The table below lists the maximum zone-centre phonon frequency without LO shift, minimum optical phonon frequency and lattice parameter c of 6 crystals with the rutile structure, all of which I calculated with SevenNet-l3i5 in SevenNet 0.13.0.

| crystal | max. phonon at Γ, no LO shift (cm⁻¹) | min. optical phonon at Γ (cm⁻¹) | c (Å) |
|---|---|---|---|
| GeO2 | 793 | 155 | 2.91 |
| TiO2 | 757 | −135 | 2.97 |
| RuO2 | 566 | 116 | 3.14 |
| SnO2 | 724 | 112 | 3.24 |
| Hf2N | 463 | 35 | 3.25 |
| PbO2 | 560 | 71 | 3.48 |

In general I found that a larger lattice parameter c goes together with a lower maximum zone-centre phonon frequency without LO shift, but not in every case. For SnO2 and RuO2, the relation is reversed. The lattice parameter c of SnO2 is larger (3.24 Å against 3.14 Å), but its maximum zone-centre phonon frequency without LO shift is higher (724 cm⁻¹ against 566 cm⁻¹). For GeO2 2.91 Å, SnO2 3.24 Å, PbO2 3.48 Å, where only one element changes down a group, I found that the lattice parameter c goes up with each step.

The negative entries among the phonon frequencies are imaginary frequencies. Their presence tells me that this form of the structure is not stable.